Maximum atomic spin moment, degree of spin polarisation near the Fermi level and Fermi velocity of crystals with the half-Heusler structure that contain antimony

Listed are 7 crystals with the half-Heusler structure that contain antimony together with their maximum atomic spin moment, degree of spin polarisation near the Fermi level and Fermi velocity. The values were calculated in GPAW 26.7.0 with PBE. While the other quantities are calculated, the mean atomic mass is fixed by the chemical formula.

| crystal | max. spin moment of an atom (μB) | mean atomic mass (u) | degree of spin polarisation (%) | mean Fermi velocity (×10⁵ m/s) |
|---|---|---|---|---|
| TiFeSb | 1.2 | 75 | 73 | 2.08 |
| MnAuSb | 4.1 | 125 | 33 | 4.59 |
| MnIrSb | 3.3 | 123 | 46 | 4.11 |
| MnPdSb | 3.8 | 94 | 51 | 7.48 |
| MnCoSb | 3.1 | 79 | 90 | 3.28 |
| MnPtSb | 3.8 | 124 | 68 | 7.12 |
| MnNiSb | 3.6 | 78 | 96 | 7.88 |

Crystals with a higher Fermi velocity tend, on the whole, to have a larger maximum atomic spin moment as well. One departure from this pattern concerns MnNiSb and MnAuSb. The Fermi velocity of MnNiSb is higher (7.88 ×10⁵ m/s against 4.59 ×10⁵ m/s), while its maximum atomic spin moment is smaller (3.6 μB against 4.1 μB). With 7.88 ×10⁵ m/s, MnNiSb shows the highest Fermi velocity of the set, while TiFeSb, with 2.08 ×10⁵ m/s, shows the lowest.